**Density and formation energy, crystals that contain sulfur**

Table lists 9 crystals that contain sulfur with density and formation energy, calculated with PBE in VASP.

| crystal | density (g/cm³) | formation energy (eV/atom) |
|---|---|---|
| V2S5 (Pmmn) | 2.18 | -0.518 |
| ZnCd2S3 (P3m1) | 4.44 | -0.663 |
| SnPb2S3 (I4/mmm) | 6.59 | -0.493 |
| In3Au5S4 (C2/m) | 7.76 | -0.084 |
| Pb5Te2SeS2 (I4mm) | 7.48 | -0.447 |
| Ag8SeS3 (Pm-3m) | 6.94 | 0.003 |
| Mg3Cd3TeSe2S3 (P31m) | 3.99 | -0.899 |
| CuAgAs2S2 (Pmn2_1) | 4.86 | -0.120 |
| TaBiS4 (Cmmm) | 5.75 | -0.491 |

In most rows a higher density goes with a higher formation energy. Counterexample: density of SnPb2S3 is higher than that of CuAgAs2S2 (6.59 g/cm³, 4.86 g/cm³), yet the formation energy of SnPb2S3 is lower (-0.493 eV/atom, -0.120 eV/atom). Ag8SeS3 has the highest formation energy in the table, 0.003 eV/atom. Mg3Cd3TeSe2S3 has the lowest, -0.899 eV/atom.